We calculate the band gap, density and density of states near the Fermi level of 10 crystals that contain lead with PBE in Quantum ESPRESSO, and the following table reports the results.

| crystal | band gap (eV) | density (g/cm³) | DOS within 0.2 eV of the Fermi level (states/eV per atom) |
|---|---|---|---|
| Pt6PbSb (P4/mmm) | 0.0 | 18.0 | 0.549 |
| Zn2PbBi (Pm) | 0.0 | 9.3 | 0.412 |
| Cu2Pb (I4/mmm) | 0.0 | 10.3 | 0.401 |
| Mn2Pb2AsP (P4mm) | 0.0 | 8.2 | 0.635 |
| Pd2PbAs2 (P4/nmm) | 0.0 | 9.3 | 0.456 |
| NiHgPb4 (I422) | 0.0 | 11.5 | 0.502 |
| Si2Pb (C2/m) | 0.0 | 5.5 | 0.094 |
| SiPb (I-4m2) | 0.0 | 7.9 | 0.494 |
| SiGe2Pb (R3m) | 0.0 | 5.8 | 0.154 |
| SrPbP (P-6m2) | 0.0 | 6.0 | 0.327 |

Crystals with a higher density of states near the Fermi level mostly have a higher density as well. One exception concerns Mn2Pb2AsP and Cu2Pb: Mn2Pb2AsP has the higher density of states near the Fermi level, 0.635 states/eV per atom compared with 0.401 states/eV per atom, but its density, 8.2 g/cm³, is lower than the 10.3 g/cm³ of Cu2Pb. The tendency fails again for SiPb and Zn2PbBi. SiPb has the higher density of states near the Fermi level, 0.494 states/eV per atom against 0.412 states/eV per atom, while its density of 7.9 g/cm³ remains lower than the 9.3 g/cm³ we find for Zn2PbBi. Among these crystals, Pt6PbSb has the highest density, 18.0 g/cm³, and Si2Pb the lowest, 5.5 g/cm³.

PBE usually gives volumes slightly larger than measured, and so densities slightly too low.